The following table gives mean nearest-neighbour distance and density of states near the Fermi level for 9 films that contain carbon. These are calculated values, obtained with VASP at the PBEsol level.

| crystal | crystal structure | film | mean nearest-neighbour distance (Å) | DOS within 0.2 eV of the Fermi level (states/eV per atom) |
|---|---|---|---|---|
| VC(001) | – | 8 Å, V at the surface | 1.9801 | 0.596 |
| Ti2AlC(11-20) | P6_3/mmc | 4.6 Å | 2.2023 | 0.839 |
| MoC(10-10) | – | 8 Å, C at the surface | 2.1212 | 0.411 |
| Y2C(10-11) | – | 9 Å, Y at the surface | 2.3708 | 1.039 |
| TaNbC2(11-20) | P-6m2 | 6.0 Å | 2.1002 | 0.445 |
| Hf2SiC(100) | Imm2 | 7.7 Å | 2.1803 | 0.747 |
| Hf4CN(010) | Cmmm | 11.3 Å | 2.2134 | 0.712 |
| Y4Sc2C3(10-11) | – | 9 Å, Sc at the surface | 2.3122 | 0.992 |
| TaNb2CN2(001) | Immm | 4.7 Å | 2.1318 | 0.481 |

The data suggest that the density of states near the Fermi level is generally higher for crystals with a larger mean nearest-neighbour distance. MoC(10-10) and VC(001) are an exception: the mean nearest-neighbour distance of MoC(10-10) is larger (2.1212 Å against 1.9801 Å), but its density of states near the Fermi level of 0.411 states/eV per atom is lower than that of VC(001) (0.596 states/eV per atom). Of the crystals listed, Y2C(10-11) has the highest density of states near the Fermi level (1.039 states/eV per atom) and MoC(10-10) the lowest (0.411 states/eV per atom).